### Films that contain potassium: computed electron affinity and band gap

Below you will find electron affinity and band gap of 6 films that contain potassium. The numbers come from PBEsol calculations run in CP2K. Structural relaxation was done separately and earlier, with r2SCAN.

```
crystal       crystal structure    film  electron affinity (eV)  band gap (eV)
KLuS2(11-20)               R-3m   6.0 Å                    2.32            1.9
KSeCN(010)                 Pbcm  10.0 Å                    1.91            3.6
KLaTiO4(100)             P4/nmm   3.8 Å                    1.65            3.7
CsKF2(110)               P4/mmm   8.6 Å                    0.68            4.5
RbK2Cl3(010)               Immm   9.5 Å                    1.28            4.9
KClO3(010)               P2_1/m   8.4 Å                    1.52            5.1
```

Sorting by electron affinity mostly sorts by band gap in reverse: crystals with a larger electron affinity generally show a smaller band gap. KClO3(010) goes against this: its electron affinity is larger than that of CsKF2(110) (1.52 eV against 0.68 eV), yet its band gap is larger (5.1 eV against 4.5 eV). KLuS2(11-20) comes out on top for electron affinity with 2.32 eV, while CsKF2(110) sits at the bottom with 0.68 eV.